The table gives Fermi velocities for 12 crystals that contain germanium, calculated with LDA in Elk. The structures had been relaxed beforehand with PBE. Mean atomic mass is not a calculated result. It follows from the formula.

| crystal | mean atomic mass (u) | mean Fermi velocity (×10⁵ m/s) |
|---|---|---|
| SiGe (NiAs type) | 50.4 | 11.7 |
| GeSn (I-4m2) | 95.7 | 11.8 |
| GeSn (NiAs type) | 95.7 | 9.7 |
| ZrTiGe2 (P-6m2) | 71.1 | 3.7 |
| ZrTaGe2 (Pmmm) | 104.4 | 5.7 |
| PtRuSiGe (P4mm) | 99.2 | 4.5 |
| ZrTiGe2 (P4/mmm) | 71.1 | 3.3 |
| IrRuSiGe (P4mm) | 98.5 | 4.7 |
| WGe2 (I4/mmm) | 109.7 | 4.6 |
| TaGe (zinc blende) | 126.8 | 3.6 |
| MoSiGe (I4mm) | 65.6 | 4.2 |
| TiGe2 (I4/mmm) | 64.4 | 4.1 |

At the top of the range in Fermi velocity stands GeSn (I-4m2), with 11.8 ×10⁵ m/s. At the bottom stands ZrTiGe2 (P4/mmm), with 3.3 ×10⁵ m/s. The mean atomic mass and the Fermi velocity show no obvious connection here. Mean Fermi velocity: 3.7 ×10⁵ m/s for the 3 crystals that contain titanium, 6.7 ×10⁵ m/s for the rest.